### Crystals of space group R3: band gaps

For 6 crystals of space group R3 we computed the band gaps with PBE0@PBE in GPAW, and the results are collected in the table. We did not relax the structures with the same method. They had been relaxed with PBE+D3(BJ) before these calculations. The mean atomic mass in the table is not a result of the calculations but follows directly from the formula.

| crystal | mean atomic mass (u) | band gap (eV) |
|---|---|---|
| CdSnBr6 | 89 | 3.6 |
| Li2NbPS6 | 33 | 2.1 |
| SnPbI6 | 136 | 1.8 |
| HfCdBr6 | 96 | 4.9 |
| CdGeBr6 | 83 | 3.0 |
| BiSbBr6 | 101 | 3.8 |

The largest band gap belongs to HfCdBr6 (4.9 eV), the smallest band gap to SnPbI6 (1.8 eV). In this table the mean atomic mass and the band gap show no clear relation to each other. Averaged over the 3 crystals that contain cadmium, the band gap is 3.8 eV. For the remaining crystals the average is 2.6 eV.